## Crystals that contain arsenic: formation energy, density and volume per atom

The table lists the formation energy, density and volume per atom of 10 crystals that contain arsenic. All values were calculated with PBEsol in VASP.

```
crystal               formation energy (eV/atom)  density (g/cm³)  volume per atom (Å³)
Ge3As4 (P6_3)                               0.19             4.68                26.255
AsTe (zinc blende)                          0.47             4.84                34.727
AlInSbAs (Ima2)                            −0.16             4.92                28.539
AlGa7As6P2 (R3)                            −0.22             5.28                20.181
Ga3In3Sb3AsP2 (Pm)                         −0.14             5.34                27.375
In8As7P (I-42m)                            −0.20             5.49                27.882
Ga2AsN (Pmn2_1)                            −0.25             5.83                16.268
AlGa2In5As2N6 (Imm2)                       −0.10             6.17                16.393
SrTiNi2As2 (R3m)                           −0.71             6.18                18.040
Ba3Pd6Sb2AsP3 (Cm)                         −0.76             7.37                21.947
```

The formation energy of AsTe is the highest in this set, at 0.47 eV/atom. At the other end, Ba3Pd6Sb2AsP3 has a formation energy of −0.76 eV/atom. Crystals with a higher density tend to have a lower formation energy. The trend is not strict. Compare AlGa2In5As2N6 with AlGa7As6P2. The density is 6.17 g/cm³ for AlGa2In5As2N6 and 5.28 g/cm³ for AlGa7As6P2. The formation energy, however, is −0.10 eV/atom for AlGa2In5As2N6 and −0.22 eV/atom for AlGa7As6P2, so that of AlGa2In5As2N6 is higher. Compare AlGa2In5As2N6 and SrTiNi2As2. Their densities are 6.17 g/cm³ and 6.18 g/cm³, nearly equal. Their formation energies are −0.10 eV/atom and −0.71 eV/atom, clearly different.